**Crystals of two elements: densities of states near the Fermi level**

I calculated the densities of states near the Fermi level for 16 crystals of two elements with PBE, using FLEUR, and put the results in the table below. The structures themselves come from an earlier relaxation with PBEsol, not with the method used here. The mean atomic mass column comes straight from the formula, not from the calculations.

| crystal | mean atomic mass (u) | DOS within 0.2 eV of the Fermi level (states/eV per atom) |
|---|---|---|
| LaPb3 (Cu3Au type) | 190.1 | 0.67 |
| LaSm (CsCl type) | 144.6 | 4.87 |
| KHg (P-1) | 119.8 | 0.46 |
| Ag3Sb (P-6m2) | 111.3 | 0.34 |
| CaPd5 (P6/mmm) | 95.4 | 0.88 |
| TiMo7 (Im-3m) | 89.9 | 0.54 |
| NiRh2 (Immm) | 88.2 | 1.69 |
| FeAg (Cmmm) | 81.9 | 0.81 |
| CoCu3 (Pmmm) | 62.4 | 0.84 |
| Ni2Cu5 (C2/m) | 62.2 | 0.52 |
| TiGe (CsCl type) | 60.2 | 1.56 |
| LiPd (CsCl type) | 56.7 | 0.33 |
| Mn2P (P-62m) | 46.9 | 0.86 |
| RhO2 (rutile) | 45.0 | 0.60 |
| Al7In (P4/mmm) | 38.0 | 0.38 |
| MnB (Pnma) | 32.9 | 0.55 |

LaSm has the highest density of states near the Fermi level in the table (4.87 states/eV per atom), and LiPd has the lowest density of states near the Fermi level (0.33 states/eV per atom). In this set, knowing the density of states near the Fermi level doesn't tell you much about the mean atomic mass.